Below, the table shows the minimum optical phonon frequency, transverse speed of sound and Poisson's ratio of 12 crystals that contain niobium, as we calculate them with r2SCAN in the unnamed plane-wave code.

```
crystal    structure  min. optical phonon at Γ (cm⁻¹)  transverse speed of sound (km/s)  Poisson's ratio
NbCo6W         P-6m2                           121.33                               3.6           0.2830
NbRe2      CdI2 type                           117.85                               2.9           0.3018
HfNbB2          R-3m                           181.39                               3.7           0.2491
TaNbMoP3        P3m1                           142.73                               4.0           0.2370
Ta4NbC5        P-6m2                            41.36                               3.2           0.3068
ZrNbSi2         R-3m                           161.16                               3.3           0.3067
NbMo          P2_1/m                           180.71                               2.8           0.3520
HfTaNb2C4     P4/mmm                           149.34                               4.5           0.2125
Nb5WMo4       P4/mmm                            45.67                               2.8           0.3456
NbGe2         I4/mmm                           155.37                               3.9           0.1765
HfTi2NbN4      P-6m2                            92.69                               4.3           0.2680
Nb2Mo          P-3m1                           171.76                               2.4           0.3753
```

Of all the crystals here, Nb2Mo shows the highest Poisson's ratio, at 0.3753, while NbGe2 shows the lowest Poisson's ratio, at 0.1765. As a rule, the table shows a lower transverse speed of sound for crystals whose Poisson's ratio is higher. Compared with NbGe2, HfTi2NbN4 goes against the trend. It has a higher Poisson's ratio, 0.2680 instead of 0.1765, and still its transverse speed of sound of 4.3 km/s is higher than the 3.9 km/s of NbGe2.